Computed mean nearest-neighbour distance and density of crystals of four elements

For 10 crystals of four elements, the table gives the mean nearest-neighbour distance and density that the unnamed code yields at the HISS level. The mean atomic mass does not come from the calculations but follows from the formula.

| crystal | mean atomic mass (u) | mean nearest-neighbour distance (Å) | density (g/cm³) |
|---|---|---|---|
| LiLuRhSb (F-43m) | 102 | 2.8180 | 9.80 |
| Ba3TiTa2O9 (P-3m1) | 64 | 2.1727 | 8.09 |
| LiYRhSb (F-43m) | 80 | 2.8496 | 7.47 |
| Ba2HfTiO6 (P4/mmm) | 60 | 2.1608 | 7.36 |
| AlGa4InN6 (Cmmm) | 42 | 2.0571 | 7.31 |
| LiScRhSb (F-43m) | 69 | 2.7569 | 7.12 |
| BaTi2PbO6 (Pmm2) | 54 | 2.0058 | 7.12 |
| CoNi2RuSi8 (R-3m) | 42 | 2.3035 | 5.37 |
| Li2InSbSe4 (I-4m2) | 71 | 2.7574 | 5.35 |
| BaCaTi2O6 (Pmm2) | 37 | 2.0130 | 5.10 |

At 2.8496 Å, the mean nearest-neighbour distance of LiYRhSb exceeds that of every other crystal here, and at 2.0058 Å, the mean nearest-neighbour distance of BaTi2PbO6 falls below all the rest. Crystals with a larger mean nearest-neighbour distance mostly have a higher mean atomic mass as well. CoNi2RuSi8 and Ba2HfTiO6 run against this tendency: CoNi2RuSi8 has the larger mean nearest-neighbour distance of the two (2.3035 Å against 2.1608 Å), yet its mean atomic mass, 42 u, is lower than that of Ba2HfTiO6, 60 u.